The transverse speed of sound, band gap and Young's modulus in this table came from PBEsol calculations run in VASP, one for each of the 6 crystals that contain aluminium. Band gaps from PBEsol tend to be smaller than the measured ones.

\begin{tabular}{lrrrr}
\hline
crystal & structure & transverse speed of sound (km/s) & band gap (eV) & Young's modulus (GPa) \\
\hline
Al3Ir & P-6m2 & 2.2 & 0.00 & 96 \\
TiAlCu & P3m1 & 3.0 & 0.00 & 123 \\
Al3Cu2 & P-3m1 & 3.2 & 0.00 & 130 \\
AlIn3N4 & Pmm2 & 3.2 & 0.23 & 169 \\
Y2AlN3 & Immm & 4.3 & 0.56 & 257 \\
TaAlFe2 & Heusler & 3.7 & 0.24 & 370 \\
\hline
\end{tabular}

As a tendency rather than a strict rule, the crystals with the larger band gaps also had the higher transverse speeds of sound.